All 9 films with (10-11) faces in the table were run with PBEsol in the unnamed plane-wave code, and the columns give density of states near the Fermi level and mean nearest-neighbour distance.

| crystal | crystal structure | film | DOS within 0.2 eV of the Fermi level (states/eV per atom) | mean nearest-neighbour distance (Å) |
|---|---|---|---|---|
| Mo2O3(10-11) | – | 10 Å, O at the surface | 0.358 | 1.9867 |
| Ti9N2O7(10-11) | – | 7 Å, N at the surface | 0.506 | 1.9396 |
| Ta2N(10-11) | P-31m | 13.4 Å | 0.536 | 2.0989 |
| TiO(10-11) | – | 7 Å, O at the surface | 0.545 | 1.9558 |
| Zr13Hf2O10(10-11) | – | 12 Å, Hf at the surface | 0.553 | 2.1787 |
| Ti9S2O7(10-11) | – | 7 Å, S at the surface | 0.697 | 2.0116 |
| FeSn(10-11) | – | 8 Å, Sn at the surface | 0.924 | 2.5377 |
| Ni3Au2(10-11) | R-3m | 4.7 Å | 1.643 | 2.4368 |
| Ni(10-11) | R-3m | 10.5 Å | 1.808 | 2.4121 |

The highest density of states near the Fermi level in the table belongs to Ni(10-11) at 1.808 states/eV per atom, and the lowest to Mo2O3(10-11) at 0.358 states/eV per atom. By and large, the mean nearest-neighbour distance is larger for crystals whose density of states near the Fermi level is higher. Against the tendency, Ni(10-11) and FeSn(10-11) stand the other way round in mean nearest-neighbour distance: Ni(10-11) has the higher density of states near the Fermi level (1.808 states/eV per atom vs. 0.924 states/eV per atom), but a mean nearest-neighbour distance of 2.4121 Å, which is smaller than 2.5377 Å. Averaged over the 5 crystals that contain oxygen, the density of states near the Fermi level is 0.532 states/eV per atom, compared with 1.228 states/eV per atom for the rest.